**Hydrogen interstitials in crystals that contain carbon, calculated maximum shift of a host atom and defect formation energy**

Below are maximum shift of a host atom and defect formation energy of 12 hydrogen interstitials in crystals that contain carbon. We calculated them with SevenNet at the SevenNet-l3i5 level.

```
crystal,crystal structure,defect,max. shift of a host atom (Å),defect formation energy (eV)
TaNbC2,R-3m,"H interstitial, cell of 29 atoms",0.134,1.861
ZrTa2C3,P-3m1,"H interstitial, cell of 25 atoms",0.083,1.695
Ta2VC3,P-3m1,"H interstitial, cell of 25 atoms",0.118,1.130
TaSiC2,R3m,"H interstitial, cell of 29 atoms",0.074,0.736
SiSnC2,P3m1,"H interstitial, cell of 33 atoms",0.284,0.572
GeC,Imm2,"H interstitial, cell of 31 atoms",0.233,-0.012
Ti6AlSiC4,P-6m2,"H interstitial, cell of 49 atoms",0.170,-0.048
NbC,zinc blende,"H interstitial, cell of 33 atoms",0.056,-0.073
Zr2SiC,Pmc2_1,"H interstitial, cell of 33 atoms",0.181,-0.077
Ge5C,I-4m2,"H interstitial, cell of 31 atoms",1.007,-0.256
HfSiC2,P6_3mc,"H interstitial, +0.8% biaxial strain in the (0001) plane, cell of 33 atoms",0.934,-0.570
Ti8C5,R-3m,"H interstitial, cell of 27 atoms",0.023,-0.801
```

In these crystals, maximum shift of a host atom and defect formation energy do not appear to be related in any clear way. 4 crystals in the table contain tantalum. Their mean defect formation energy is 1.355 eV, compared with -0.158 eV for the remaining ones. No charged defects are considered. Each energy is for atoms exchanged with the pure elements.